Calculated maximum atomic spin moment, defect formation energy, outward shift of the neighbours and maximum shift of a host atom of cobalt vacancies

The maximum atomic spin moment, defect formation energy, outward shift of the neighbours and maximum shift of a host atom of 8 cobalt vacancies were calculated with r2SCAN by means of VASP. The values are reported in the table below.

| crystal | crystal structure | defect | max. spin moment of an atom (μB) | defect formation energy (eV) | mean outward shift of neighbours (Å) | max. shift of a host atom (Å) |
|---|---|---|---|---|---|---|
| CaCo2As2 | I4/mmm | Co vacancy, cell of 24 atoms | 0.9 | 0.240 | -0.081 | 0.08 |
| AlCoCu | P3m1 | Co vacancy, cell of 26 atoms | 1.6 | 1.500 | 0.005 | 0.08 |
| CoS2 | Pa-3 | Co vacancy, cell of 23 atoms | 0.8 | 1.571 | 0.064 | 0.07 |
| Zn2Co3O8 | P6_3mc | Co vacancy, cell of 25 atoms | 1.0 | 7.152 | 0.164 | 0.28 |
| FeCo | CsCl type | Co vacancy, cell of 31 atoms | 3.1 | 1.562 | -0.069 | 0.07 |
| CoNi | R-3m | Co vacancy, cell of 31 atoms | 2.0 | 1.658 | -0.031 | 0.04 |
| Al2CoRh | P4/mmm | Co vacancy, cell of 31 atoms | 0.6 | 1.219 | -0.046 | 0.05 |
| BaCoO3 | P6_3/mmc | Co vacancy, cell of 29 atoms | 1.4 | 5.505 | 0.159 | 0.23 |

Among the crystals listed, the Co vacancy in Zn2Co3O8 has the highest defect formation energy, at 7.152 eV, whereas the lowest defect formation energy, 0.240 eV, belongs to the Co vacancy in CaCo2As2. A tendency is seen for the defect formation energy to increase with the outward shift of the neighbours: crystals with a larger outward shift of the neighbours mostly show a higher defect formation energy. Comparison of the Co vacancy in AlCoCu with the Co vacancy in FeCo shows a departure from this pattern. The outward shift of the neighbours of the Co vacancy in AlCoCu is larger (0.005 Å compared with -0.069 Å), whereas its defect formation energy is lower (1.500 eV compared with 1.562 eV). The defects are neutral, and their energies refer to atoms exchanged with the pure elements.